The table below gives the calculated work function and maximum atomic spin moment of 9 films with (111) faces, obtained with PBEsol in GPAW 26.7.0.

| crystal | crystal structure | film | work function (eV) | max. spin moment of an atom (μB) |
|---|---|---|---|---|
| Fe9Pt5Ru6(111) | – | 11 Å, Ru at the surface | 5.3 | 2.5 |
| Ni2Pd3(111) | – | 11 Å, Ni at the surface | 5.0 | 0.9 |
| Fe3Au3Pd2(111) | – | 9 Å, Fe at the surface | 4.7 | 2.9 |
| Cs2IrCl6(111) | Fm-3m | 5.8 Å | 5.6 | 0.6 |
| GaFe3(111) | Cu3Au type | 8.3 Å | 4.9 | 2.4 |
| Fe2Ni3Pt3(111) | – | 8 Å, Pt at the surface | 5.5 | 2.9 |
| FePt3(111) | Cu3Au type | 8.9 Å | 5.4 | 3.2 |
| CoCu2(111) | fluorite | 12.5 Å | 4.9 | 1.5 |
| Mn3Ge(111) | Cu3Au type | 4.1 Å | 4.8 | 0.8 |

The maximum atomic spin moment ranges from 0.6 μB for Cs2IrCl6(111) to 3.2 μB for FePt3(111). The maximum atomic spin moment and the work function do not appear to be related here in any clear way. The mean maximum atomic spin moment is 2.8 μB for the 5 crystals that contain iron and 0.9 μB for the others.